**Computed density of states near the Fermi level and change in volume per atom of nitrogen-doped crystals**

The table below lists 17 nitrogen-doped crystals with their density of states near the Fermi level and change in volume per atom, all calculated with r2SCAN in the unnamed code.

| crystal | crystal structure | defect | DOS within 0.4 eV of the Fermi level (states/eV per atom) | change in volume (%) |
|---|---|---|---|---|
| Ni2B | I4/mcm | N-doped, cell of 24 atoms | 0.6 | 0.62 |
| SrCuO2 | P4/mmm | N-doped, cell of 32 atoms | 0.3 | 0.47 |
| CsOs2O6 | Fd-3m | N-doped, cell of 36 atoms | 0.5 | −0.03 |
| HfTa2Nb2C5 | R3m | N-doped, cell of 30 atoms | 0.3 | −0.13 |
| ZnSiCS | R3m | N-doped, cell of 28 atoms | 0.1 | −0.58 |
| Ge7Pb | Pmm2 | N-doped, cell of 32 atoms | 0.1 | −2.95 |
| In2Ni3Se2 | R-3m | N-doped, cell of 28 atoms | 0.4 | −2.70 |
| Ir3S8 | R-3 | N-doped, cell of 33 atoms | 0.2 | −2.18 |
| InAs | rock salt | N-doped, cell of 32 atoms | 0.4 | −1.46 |
| ScNbB2 | Pmn2_1 | N-doped, cell of 32 atoms | 0.5 | −0.74 |
| Si4Ge3C | Cm | N-doped, cell of 32 atoms | 0.1 | 0.60 |
| Ti4O5 | I4/m | N-doped, cell of 36 atoms | 0.4 | −0.04 |
| InP | rock salt | N-doped, cell of 32 atoms | 0.4 | −1.05 |
| RuWO4 | P-42_1m | N-doped, cell of 24 atoms | 0.2 | 0.00 |
| Si2Ge2SnC | Cm | N-doped, cell of 36 atoms | 0.1 | 0.01 |
| ZrTa4C5 | R-3m | N-doped, cell of 40 atoms | 0.3 | −0.28 |
| Hf2TiNbC4 | C2/m | N-doped, cell of 32 atoms | 0.2 | −0.34 |

For this set of crystals, knowing the density of states near the Fermi level tells us little about the change in volume per atom.